Calculations with LDA in GPAW give the mean nearest-neighbour distance and electron affinity of the 10 films that contain magnesium collected in the table.

| crystal | crystal structure | film | mean nearest-neighbour distance (Å) | electron affinity (eV) |
|---|---|---|---|---|
| MgSnSeS(11-20) | R3m | 7.8 Å | 2.51 | 3.68 |
| MgZnSe2(11-20) | R3m | 4.0 Å | 2.37 | 3.60 |
| MgS(10-10) | wurtzite | 10.5 Å | 2.37 | 3.42 |
| MgZn2S3(010) | Cm | 5.7 Å | 2.27 | 3.45 |
| MgCdO2(001) | – | 8 Å, Cd at the surface | 2.09 | 3.07 |
| MgZnO2(001) | – | 8 Å, Zn at the surface | 2.08 | 3.78 |
| MgO(001) | – | 8 Å, Mg at the surface | 2.07 | 1.79 |
| MgZnF4(100) | Cmmm | 12.9 Å | 1.94 | 4.77 |
| MgGeO3(11-20) | R-3 | 9.8 Å | 1.87 | 4.56 |
| MgSiO3(001) | Pnma | 4.8 Å | 1.76 | 2.90 |

Knowing the electron affinity of a crystal in this table tells us little about its mean nearest-neighbour distance.